Here we look at 11 films with (001) faces. Their surface energy and mean nearest-neighbour distance were calculated with PBEsol in VASP and are given in the table.

```
crystal       crystal structure    film  surface energy (J/m²)  mean nearest-neighbour distance (Å)
AlCo(001)                 P2_13   9.1 Å                    2.4                                 2.36
AlPt(001)                 P2_13   9.8 Å                    1.6                                 2.54
Al3Ag(001)                 C2/m  14.4 Å                    1.0                                 2.74
Au8Pt(001)               I4/mmm   6.1 Å                    1.3                                 2.82
Sc2InN3(001)               Immm   4.8 Å                    3.1                                 2.23
Ag2Au3(001)                Immm  14.3 Å                    1.2                                 2.82
Sb3N5(001)                 Cmcm  15.6 Å                    1.7                                 2.04
ScP(001)              rock salt   5.3 Å                    0.9                                 2.60
NiSi(001)                  Pmmn   9.4 Å                    2.1                                 2.34
Pd2Pt3(001)                C2/m   8.7 Å                    2.0                                 2.68
AuSb2(001)                 Pa-3   6.7 Å                    0.6                                 2.71
```

The surface energy and the mean nearest-neighbour distance mostly move in opposite directions here. The tendency does not hold everywhere. Compare AlCo(001) and Sb3N5(001): the surface energy is 2.4 J/m² for AlCo(001) and 1.7 J/m² for Sb3N5(001), while the mean nearest-neighbour distance is 2.36 Å for AlCo(001) and 2.04 Å for Sb3N5(001), so the mean nearest-neighbour distance of AlCo(001) is larger.